With VASP, the density of states near the Fermi level and formation energy were computed at the LAK level for 6 crystals that contain selenium, which are collected in the following table. Unlike the other columns, the mean atomic mass is determined by the composition alone and does not come from the calculations.

```
crystal,structure,DOS within 0.2 eV of the Fermi level (states/eV per atom),mean atomic mass (u),formation energy (eV/atom)
Cd3SeO2,P-3m1,0.11,74.70,-0.9954
ZrSe,NiAs type,0.39,85.10,-1.2757
GeSnSe4,Cmmm,0.20,84.54,0.0205
TiGeSe4,Cmmm,0.25,72.73,-0.4407
YSe,rock salt,0.51,83.94,-1.8361
Sc2AsSe,R-3m,0.43,60.95,-1.5857
```

For most crystals in the table, a higher formation energy is accompanied by a lower density of states near the Fermi level. An exception to this tendency is GeSnSe4: its formation energy is higher than that of Cd3SeO2 (0.0205 eV/atom against -0.9954 eV/atom), yet its density of states near the Fermi level is higher (0.20 states/eV per atom against 0.11 states/eV per atom). The formation energy ranges from -1.8361 eV/atom for YSe to 0.0205 eV/atom for GeSnSe4.